### Selenium vacancies: calculated gap between filled and empty levels and defect formation energy

Calculations with PBE in CP2K 2026.2 yielded the gap between filled and empty levels and defect formation energy of 7 selenium vacancies, which are listed below.

| crystal | crystal structure | defect | gap between filled and empty levels (eV) | defect formation energy (eV) |
|---|---|---|---|---|
| MgZnSeS | P3m1 | Se vacancy (next to 1 Mg and 3 Zn), cell of 47 atoms | 1.304 | 3.54 |
| Al2GaInSe4 | – | Se vacancy (next to 2 Al and 1 Ga), sheet, cell of 31 atoms | 1.107 | 3.26 |
| Cd2TeSe | P-4m2 | Se vacancy, cell of 31 atoms | 0.955 | 2.62 |
| Pb2TeSe | R-3m | Se vacancy, cell of 31 atoms | 0.000 | 2.29 |
| ZrHfSe4 | I-4m2 | Se vacancy (next to 1 Hf and 2 Zr), cell of 29 atoms | 0.000 | 2.28 |
| CdPbSeS | R3m | Se vacancy, cell of 27 atoms | 0.478 | 1.95 |
| CdHgSeS | Pmm2 | Se vacancy, cell of 31 atoms | 0.820 | 1.59 |

The highest defect formation energy in the table is that of the Se vacancy in MgZnSeS, at 3.54 eV, whereas the Se vacancy in CdHgSeS, at 1.59 eV, has the lowest. There is a tendency for the defect formation energy to increase along with the gap between filled and empty levels: crystals with a larger gap between filled and empty levels mostly have a higher defect formation energy. One departure from the trend involves the Se vacancy in CdHgSeS and the Se vacancy in Pb2TeSe: the Se vacancy in CdHgSeS has the larger gap between filled and empty levels of the two (0.820 eV versus 0.000 eV) but the lower defect formation energy (1.59 eV versus 2.29 eV). Averaged over the 3 crystals that contain cadmium, the defect formation energy is 2.05 eV, and over the others 2.84 eV. The defects considered are in the neutral charge state. Their energies are given for atoms exchanged with the pure elements.